The table lists the band gap and ionisation energy of 7 films that contain calcium, calculated with HISS in the unnamed code. The crystal structures used here had previously been relaxed with HSE06.

| crystal | crystal structure | film | band gap (eV) | ionisation energy (eV) |
|---|---|---|---|---|
| CaF2(311) | fluorite | 11.4 Å | 8.5 | 9.6 |
| CaMoO4(101) | I4_1/a | 4.7 Å | 6.8 | 9.0 |
| CaWO4(101) | I4_1/a | 14.2 Å | 6.7 | 8.0 |
| Ca2Ge3O8(110) | C2/m | 10.3 Å | 5.8 | 8.4 |
| Ca2PN3(001) | Cmce | 16.8 Å | 4.0 | 5.1 |
| SrCa4O5(010) | C2/m | 3.4 Å | 3.9 | 5.0 |
| CaO2(010) | C2/c | 8.9 Å | 3.9 | 4.9 |

Ionisation energy and band gap are positively correlated in this set: crystals whose ionisation energy is higher mostly have a larger band gap. Ca2Ge3O8(110) and CaWO4(101) run counter to this tendency. With 8.4 eV, Ca2Ge3O8(110) has a higher ionisation energy than CaWO4(101) with 8.0 eV, but a smaller band gap: 5.8 eV compared with 6.7 eV.